This table contains calculated values of effective hole mass and band gap for 9 crystals of space group R3. The calculations used LDA and were carried out in SIESTA 5.4.2. Atomic positions and cell parameters were taken from a preceding PBEsol relaxation.

| crystal | hole mass (mₑ) | band gap (eV) |
|---|---|---|
| AlGa5N6 | 0.47 | 2.40 |
| SiGeSn2O6 | 0.50 | 1.96 |
| TiMn2SnO6 | 1.37 | 0.55 |
| Mg2TiGeO6 | 1.53 | 3.18 |
| InFe3O6 | 1.66 | 0.32 |
| TaNbAg2O6 | 1.75 | 1.55 |
| Mg2SiSnO6 | 2.03 | 3.46 |
| Li4TaNb3O12 | 2.11 | 3.34 |
| AlInSn2O6 | 2.22 | 1.08 |

In this set of crystals, effective hole mass shows no clear dependence on band gap. The largest value of effective hole mass is found for AlInSn2O6, the smallest for AlGa5N6. The two values are 2.22 mₑ and 0.47 mₑ. The band gaps obtained with LDA are, as a rule, smaller than measured band gaps.